# Calculated surface energy, density of states at the Fermi level and work function of films that contain silicon

This table covers 7 films that contain silicon. The columns give surface energy, density of states at the Fermi level and work function, calculated with PBEsol in GPAW 26.7.0.

| crystal | crystal structure | film | surface energy (J/m²) | DOS at the Fermi level (states/eV per atom) | work function (eV) |
|---|---|---|---|---|---|
| MoSi2(110) | I4/mmm | 11.3 Å | 2.42 | 0.35 | 4.2 |
| TiSi(010) | Pnma | 3.6 Å | 2.20 | 0.67 | 4.3 |
| TaSi2(001) | I4/mmm | 16.3 Å | 2.13 | 0.31 | 4.2 |
| NbSiC2(11-20) | R3m | 9.6 Å | 1.94 | 0.29 | 4.0 |
| PdSi(100) | Pnma | 8.3 Å | 1.81 | 0.34 | 4.9 |
| NiSi(110) | P2_13 | 9.5 Å | 1.24 | 0.39 | 4.8 |
| BaSi(001) | Cmcm | 10.2 Å | 0.65 | 0.67 | 2.6 |

In this table, the density of states at the Fermi level does not follow the surface energy in any clear way.